Band gap, mean nearest-neighbour distance and electron affinity across a set of films that contain aluminium

The table below lists the calculated band gap, mean nearest-neighbour distance and electron affinity of 12 films that contain aluminium, obtained with PBEsol in VASP.

| crystal | crystal structure | film | band gap (eV) | mean nearest-neighbour distance (Å) | electron affinity (eV) |
|---|---|---|---|---|---|
| Al2Si2O7(001) | – | 9 Å, Al at the surface | 4.750 | 1.643 | 2.214 |
| AlCuO2(100) | Pna2_1 | 13.0 Å | 0.732 | 1.781 | 4.153 |
| GaAlN2(100) | Pmn2_1 | 9.4 Å | 2.424 | 1.861 | 3.501 |
| ScAl2GaO6(10-10) | P-3m1 | 10.9 Å | 2.399 | 1.876 | 3.697 |
| Al3InN4(11-20) | P3m1 | 8.0 Å | 1.405 | 1.879 | 3.982 |
| InAlN2(010) | Pmc2_1 | 11.5 Å | 0.995 | 1.939 | 4.225 |
| Al2GaAsP2(11-20) | P3m1 | 3.9 Å | 1.930 | 2.313 | 3.820 |
| AlGa2AsP2(11-20) | P3m1 | 9.8 Å | 0.776 | 2.355 | 4.529 |
| Al4GaAs2P3(11-20) | R3m | 7.9 Å | 1.101 | 2.365 | 4.381 |
| Al5As3P2(11-20) | R3m | 5.9 Å | 0.253 | 2.394 | 5.189 |
| AlGaInAs3(010) | Imm2 | 10.3 Å | 0.648 | 2.480 | 4.332 |
| Al2Ga4Sb3As3(010) | Cm | 18.8 Å | 0.244 | 2.505 | 4.417 |

Of all entries, Al5As3P2(11-20) shows the largest electron affinity, 5.189 eV, and Al2Si2O7(001) the smallest, 2.214 eV. Looking down the table, the crystals with a larger electron affinity mostly show a smaller band gap. Not every crystal follows this pattern. Compare Al4GaAs2P3(11-20) and AlCuO2(100), whose electron affinity values are 4.381 eV and 4.153 eV, respectively. Although the electron affinity of Al4GaAs2P3(11-20) is larger, its band gap (1.101 eV) is larger than that of AlCuO2(100) (0.732 eV).